Calculated band gaps of crystals with the zinc-blende structure

This table brings together the band gaps of 15 crystals with the zinc-blende structure. The numbers come from calculations with WC in FLEUR. Structural relaxation was done in a separate step with PBE, ahead of these calculations. Unlike the other columns, the mean atomic mass is taken straight from the formula.

```
crystal  mean atomic mass (u)  band gap (eV)
PdSb                      114           0.00
LuS                       104           0.00
GeSn                       96           0.00
CuI                        95           0.96
ZnSe                       72           0.98
CdO                        64           0.00
NbP                        62           0.00
NbC                        52           0.00
SiGe                       50           0.52
GaP                        50           1.47
ZnS                        49           1.84
GeC                        42           1.55
GaN                        42           1.48
TiC                        30           0.40
SiC                        20           1.29
```

Crystals with a larger band gap mostly have a lower mean atomic mass, though the trend is not strict. Not every crystal fits, though. GaP has a band gap of 1.47 eV against 0.40 eV for TiC, but its mean atomic mass, at 50 u, is higher than the 30 u of TiC. CuI and NbC break the pattern as well: CuI has the larger band gap (0.96 eV against 0.00 eV), yet its mean atomic mass is higher than that of NbC (95 u against 52 u).

Keep in mind that WC usually gives band gaps smaller than those found by measurement.